## Band gaps for a set of crystals that contain zinc

This entry covers 11 crystals that contain zinc. Their band gaps were calculated with HSE06@PBE, using GPAW 26.7.0. The geometries used here come from an earlier relaxation with r2SCAN. Mean atomic masses are taken from the formulas.

```
crystal	structure	mean atomic mass (u)	band gap (eV)
ZnCd4HgTe6	Pm	123.43	1.136
Zn4TeSe2S	P-42m	72.39	1.982
Zn2CdSeS2	I-4m2	64.38	2.300
Mg3ZnCd2Se3S3	Cm	58.02	2.653
Zn4CdS5	P3m1	53.42	2.479
ZnS	P6_3mc	48.72	3.354
Zn4SiGeSn2N8	P1	44.48	2.569
HfZn2SiO6	P2_1/c	43.33	5.154
Na6ZnSe3S	P6_3mc	42.94	2.835
ZnF2	fluorite	34.46	5.782
Ca5ZnO6	P-6m2	30.15	3.780
```

The largest band gap here is 5.782 eV, for ZnF2. The smallest is 1.136 eV, for ZnCd4HgTe6. Sorting by mean atomic mass roughly sorts by band gap in the opposite direction. The match is not exact. Compare Mg3ZnCd2Se3S3 with Zn4CdS5. The mean atomic mass of Mg3ZnCd2Se3S3 is higher, at 58.02 u versus 53.42 u. Its band gap, at 2.653 eV versus 2.479 eV, is larger all the same. Split the table into the 4 crystals that contain cadmium and the rest. The mean band gap is 2.142 eV for the first group and 3.637 eV for the second.